Crystals of space group P2_13: mean nearest-neighbour distance, density and formation energy

We use VASP to calculate, with r2SCAN, the mean nearest-neighbour distance, density and formation energy of 17 crystals of space group P2_13. The table collects the results. The formula fixes the mean atomic mass, so no calculation enters it.

```
crystal  mean nearest-neighbour distance (Å)  mean atomic mass (u)  density (g/cm³)  formation energy (eV/atom)
BaPtSi                                  2.63                 120.2              8.0                     -1.0831
BaPtGe                                  2.69                 135.0              8.6                     -1.0301
BaPtSn                                  2.83                 150.4              8.2                     -0.9675
AlIr                                    2.50                 109.6             13.0                     -0.8890
BaPtPb                                  2.90                 179.9              9.3                     -0.7724
RhSbSe                                  2.58                 101.2              8.4                     -0.6431
PtSbAs                                  2.57                 130.6             10.6                     -0.5591
TiGe                                    2.63                  60.2              6.1                     -0.4713
LiPt                                    2.41                 101.0             12.7                     -0.4086
PdBiSe                                  2.68                 131.5              9.5                     -0.4041
PdAsSe                                  2.46                  86.8              7.5                     -0.3938
PdSbTe                                  2.73                 118.6              8.2                     -0.3840
NiSi                                    2.33                  43.4              6.5                     -0.3732
PdBiTe                                  2.78                 147.7              9.7                     -0.3527
PdSeS                                   2.32                  72.5              6.4                     -0.2687
BeAu                                    2.50                 103.0             13.3                     -0.1411
MoSn                                    2.68                 107.3              9.6                      0.2802
```

Of all entries, BaPtPb shows the largest mean nearest-neighbour distance (2.90 Å), while PdSeS shows the smallest mean nearest-neighbour distance (2.32 Å). The mean atomic mass and the mean nearest-neighbour distance mostly go up together in this table. AlIr and TiGe break the tendency. The mean atomic mass is higher for AlIr (109.6 u, against 60.2 u), while the mean nearest-neighbour distance is smaller for AlIr (2.50 Å, against 2.63 Å). Likewise, PtSbAs has a higher mean atomic mass than MoSn (130.6 u against 107.3 u), and still its mean nearest-neighbour distance of 2.57 Å is smaller than the 2.68 Å we compute for MoSn.